### Densities of states near the Fermi level of crystals that contain nitrogen

In this exercise we look at 18 crystals that contain nitrogen. Their densities of states near the Fermi level were calculated with PBE, using Elk, and are listed in the table. Before these calculations, the structures had been relaxed with another method, PBEsol. Only the formula is needed for the mean atomic mass, so it does not depend on the calculations.

| crystal | DOS within 0.2 eV of the Fermi level (states/eV per atom) | mean atomic mass (u) |
|---|---|---|
| WN (wurtzite) | 0.667 | 99 |
| HfN (zinc blende) | 0.315 | 96 |
| YTlCdN2 (Pmm2) | 0.043 | 87 |
| ZrHf2CN2 (I4/mmm) | 0.247 | 81 |
| In2AsN (P-4m2) | 0.143 | 80 |
| VW2N3 (P-6m2) | 0.478 | 77 |
| NbWCN (P3m1) | 0.247 | 76 |
| TaNbN2 (P-6m2) | 0.072 | 75 |
| HfNbN2 (P-6m2) | 0.338 | 75 |
| HfNbCN (R3m) | 0.326 | 74 |
| TaNb2N3 (P-6m2) | 0.090 | 68 |
| MoN (P6_3/mmc) | 0.380 | 55 |
| NbN (WC type) | 0.116 | 53 |
| ZrNbN2 (P-6m2) | 0.380 | 53 |
| ZrN (NiAs type) | 0.368 | 53 |
| Nb2VN3 (P-6m2) | 0.148 | 46 |
| AlGaAsN (P3m1) | 0.133 | 46 |
| VCr2N3 (P-6m2) | 0.650 | 33 |

WN has the highest density of states near the Fermi level in the table, 0.667 states/eV per atom, and YTlCdN2 the lowest, 0.043 states/eV per atom. Sorting by mean atomic mass does not bring the density of states near the Fermi level into any recognisable order for this set. A mean density of states near the Fermi level of 0.464 states/eV per atom is found for the 3 crystals that contain tungsten, and one of 0.250 states/eV per atom for the others.